**Numerical results for crystals of four elements: effective electron mass, effective hole mass and minimum direct gap**

For 11 crystals of four elements, the effective electron mass, effective hole mass and minimum direct gap were calculated with PBEsol+D3, using SIESTA, and are listed below. Structural relaxation was done in advance, with PBEsol. The mean atomic mass follows from the chemical formula and is not a result of the calculations.

| crystal | mean atomic mass (u) | electron mass (mₑ) | hole mass (mₑ) | minimum direct gap (eV) |
|---|---|---|---|---|
| MgCdSn2O6 (R3) | 47.01 | 0.218 | 2.172 | 1.752 |
| B3SbAsP (Imm2) | 43.35 | 0.329 | 0.237 | 0.510 |
| CsRbPb2I6 (Pmn2_1) | 139.42 | 0.489 | 0.772 | 2.424 |
| Mg2ZnCdO4 (Pm) | 36.30 | 0.237 | 0.810 | 1.185 |
| SiGe2SnO8 (Immm) | 35.00 | 0.253 | 1.338 | 1.707 |
| Cs2Sn2Br3Cl3 (P-4m2) | 84.93 | 0.092 | 0.039 | 0.365 |
| MgCdHgTe3 (P3m1) | 120.02 | 0.052 | 0.133 | 0.561 |
| Zn6Cd2SeS7 (P3m1) | 57.53 | 0.158 | 0.544 | 1.423 |
| MgZn2Cd3Te6 (P3m1) | 104.82 | 0.089 | 0.266 | 0.999 |
| Cs2Pb2Br3Cl3 (P-4m2) | 102.63 | 0.215 | 0.150 | 1.615 |
| CsRbPb2Cl6 (Pmn2_1) | 84.55 | 0.815 | 1.737 | 3.340 |

The effective hole mass is largest for MgCdSn2O6, at 2.172 mₑ, and smallest for Cs2Sn2Br3Cl3, at 0.039 mₑ. In most cases, a larger effective hole mass goes with a larger minimum direct gap. Mg2ZnCdO4 and Cs2Pb2Br3Cl3 depart from this tendency. The effective hole mass of Mg2ZnCdO4 is larger (0.810 mₑ against 0.150 mₑ), but its minimum direct gap is smaller (1.185 eV against 1.615 eV).